# Crystals that contain iridium: electron–phonon coupling constant, maximum zone-centre phonon frequency without LO shift, Drude plasma energy and mean nearest-neighbour distance

Below, electron–phonon coupling constant, maximum zone-centre phonon frequency without LO shift, Drude plasma energy and mean nearest-neighbour distance for 8 crystals that contain iridium. All of it was calculated in the unnamed plane-wave code at the r2SCAN level.

<table>
<tr><th>crystal</th><th>electron–phonon coupling λ</th><th>max. phonon at Γ, no LO shift (cm⁻¹)</th><th>Drude plasma energy (eV)</th><th>mean nearest-neighbour distance (Å)</th></tr>
<tr><td>IrO2 (rutile)</td><td>0.2</td><td>754</td><td>3.893</td><td>1.96</td></tr>
<tr><td>ScIrSi3 (I4mm)</td><td>0.5</td><td>459</td><td>4.079</td><td>2.44</td></tr>
<tr><td>Cu2Ir (CdI2 type)</td><td>0.3</td><td>252</td><td>6.766</td><td>2.55</td></tr>
<tr><td>Al2CuIr (P4/mmm)</td><td>0.4</td><td>403</td><td>5.659</td><td>2.57</td></tr>
<tr><td>Ir2Sb (antifluorite)</td><td>0.2</td><td>227</td><td>6.935</td><td>2.61</td></tr>
<tr><td>CuIr (WC type)</td><td>0.6</td><td>244</td><td>6.121</td><td>2.64</td></tr>
<tr><td>TiAlIrW (F-43m)</td><td>0.7</td><td>320</td><td>4.872</td><td>2.68</td></tr>
<tr><td>HfIr3 (Cu3Au type)</td><td>0.4</td><td>175</td><td>5.997</td><td>2.79</td></tr>
</table>

- On the whole, the crystals with a higher maximum zone-centre phonon frequency without LO shift are the ones with a lower Drude plasma energy.
- Cu2Ir breaks this: its maximum zone-centre phonon frequency without LO shift is higher than that of HfIr3, 252 cm⁻¹ against 175 cm⁻¹, yet its Drude plasma energy is higher, 6.766 eV against 5.997 eV.
- Ir2Sb has the highest Drude plasma energy in the table, 6.935 eV, while IrO2 has the lowest, 3.893 eV.